# Crystals of two elements: calculated bulk modulus and degree of spin polarisation near the Fermi level

For 7 crystals of two elements, the bulk modulus and degree of spin polarisation near the Fermi level given in the table were obtained from r2SCAN calculations performed with GPAW.

| crystal | bulk modulus (GPa) | degree of spin polarisation (%) |
|---|---|---|
| Mn3Pb (Cu3Au type) | 58.9 | 69 |
| MnS (rock salt) | 76.8 | 28 |
| GaFe3 (Cu3Au type) | 169.6 | 42 |
| AlCo (CsCl type) | 201.3 | 58 |
| CoH (rock salt) | 215.7 | 58 |
| MnPt3 (Cu3Au type) | 222.5 | 17 |
| CoPt3 (Cu3Au type) | 246.1 | 13 |

The bulk modulus tends to decrease as the degree of spin polarisation near the Fermi level increases, so that crystals whose degree of spin polarisation near the Fermi level is higher mostly show a lower bulk modulus. Not all pairs follow the trend. For CoH, the degree of spin polarisation near the Fermi level is higher than for MnS (58 % against 28 %), while the bulk modulus of CoH (215.7 GPa) is higher than that of MnS (76.8 GPa). Among the crystals in the table, Mn3Pb has the highest degree of spin polarisation near the Fermi level (69 %), whereas CoPt3 has the lowest (13 %).